### Crystals with the cubic perovskite structure that contain oxygen: band gaps

Take 7 crystals with the cubic perovskite structure that contain oxygen. Their band gaps, as listed below, were obtained from WC calculations in ABINIT. All structures had already been relaxed with r2SCAN. The values here were calculated on those structures. The mean atomic mass needs no calculation of this kind. You can read it off the formula.

```json
[
  {"crystal": "BaPbO3", "band gap (eV)": 0.00, "mean atomic mass (u)": 79},
  {"crystal": "BaTiO3", "band gap (eV)": 1.77, "mean atomic mass (u)": 47},
  {"crystal": "HfPbO3", "band gap (eV)": 2.39, "mean atomic mass (u)": 87},
  {"crystal": "HfGeO3", "band gap (eV)": 1.46, "mean atomic mass (u)": 60},
  {"crystal": "HfSnO3", "band gap (eV)": 1.72, "mean atomic mass (u)": 69},
  {"crystal": "CaTiO3", "band gap (eV)": 1.90, "mean atomic mass (u)": 27},
  {"crystal": "PbTiO3", "band gap (eV)": 1.62, "mean atomic mass (u)": 61}
]
```

- In the table, HfPbO3 has the largest band gap. That value is 2.39 eV. At the other end sits BaPbO3, with 0.00 eV.
- The mean atomic mass and the band gap do not track each other here. Knowing one tells you little about the other.
- Look at HfGeO3 1.46 eV, HfSnO3 1.72 eV, HfPbO3 2.39 eV. Only one element changes, going down a group. The band gap grows at every step.